Calculated with PBEsol in VASP, the Fermi velocities of 13 crystals of space group P-3m1 are collected in the table below. All calculations use structures previously relaxed with PBE. Unlike the other columns, the mean atomic mass follows directly from the formula.

| crystal | mean Fermi velocity (×10⁵ m/s) | mean atomic mass (u) |
|---|---|---|
| CuAuGe2 | 9.8 | 101 |
| AuPdSn2 | 9.3 | 135 |
| TaW2 | 7.2 | 183 |
| TaMoN2 | 6.1 | 76 |
| TaWN2 | 6.0 | 98 |
| CoNiAs2 | 4.4 | 67 |
| CrWN2 | 4.4 | 66 |
| CoAuAs2 | 4.0 | 101 |
| CrNiTe2 | 3.7 | 91 |
| TiAl | 3.6 | 37 |
| ZrMoN2 | 3.5 | 54 |
| TiCrSe2 | 2.7 | 64 |
| TiCrO2 | 1.8 | 33 |

The highest Fermi velocity in the table belongs to CuAuGe2, at 9.8 ×10⁵ m/s, and the lowest to TiCrO2, at 1.8 ×10⁵ m/s. Crystals with a higher Fermi velocity mostly have a higher mean atomic mass as well. Compare TaMoN2 with CoAuAs2: the Fermi velocity is 6.1 ×10⁵ m/s against 4.0 ×10⁵ m/s, while the mean atomic mass is 76 u against 101 u, so TaMoN2 has the lower mean atomic mass despite the higher Fermi velocity.